Table of elastic constant C33 and shear modulus for crystals that contain zinc

For 10 crystals that contain zinc, the elastic constant C33 and shear modulus were calculated with MACE-MPA-0 using MACE, and the results are collected in the table below.

| crystal | structure | C33 (GPa) | shear modulus (GPa) |
|---|---|---|---|
| Zn2Cd2SO3 | P4/mmm | 130.85 | 37 |
| V3Zn8Pd | P4/mmm | 161.85 | 56 |
| Zn3Te2S | I-4m2 | 65.27 | 21 |
| Zn3Te2Se | P-3m1 | 91.46 | 25 |
| ZnSnSb2 | I-42d | 63.18 | 16 |
| ZnBeS2 | P-6m2 | 53.67 | 29 |
| Zn6Te5O | P31m | 100.86 | 21 |
| Ti2ZnNi | P4/mmm | 143.36 | 33 |
| Mg2ZnCdO4 | R-3m | 270.42 | 68 |
| MgZnSi2Sb4 | I-4 | 58.42 | 16 |

The elastic constant C33 and the shear modulus broadly move together: crystals with a higher elastic constant C33 mostly show a higher shear modulus. Zn3Te2S and ZnBeS2 go against this tendency. Zn3Te2S has the higher elastic constant C33 (65.27 GPa against 53.67 GPa), yet its shear modulus is lower (21 GPa against 29 GPa).